Calculated minimum direct gaps for crystals that contain indium

The table lists the minimum direct gaps of 8 crystals that contain indium, calculated with r2SCAN in VASP 6.6.1. The calculations use geometries relaxed earlier with PBE. The mean atomic mass is not a calculated result but follows directly from the formula.

```
crystal	structure	minimum direct gap (eV)	mean atomic mass (u)
AlGaIn2As4	P3m1	0.2	78.25
Ga3InSbP3	Pmm2	0.2	67.33
AlIn3As4	Pmm2	0.4	83.89
MgHfIn2O6	P-6m2	0.5	52.84
GaIn3P4	P-43m	1.1	67.26
Cs2InAgCl6	Fm-3m	1.6	70.12
In2SiGeO7	Pm	2.3	40.21
Al2GaInO6	P-6m2	2.5	33.45
```

Of the crystals listed, 3 contain oxygen. Their mean minimum direct gap is 1.8 eV, while the others average 0.7 eV. The mean atomic mass mostly decreases as the minimum direct gap increases, with some exceptions. Cs2InAgCl6 is an exception to this: its minimum direct gap is larger than that of MgHfIn2O6 (1.6 eV against 0.5 eV), yet its mean atomic mass is higher (70.12 u against 52.84 u).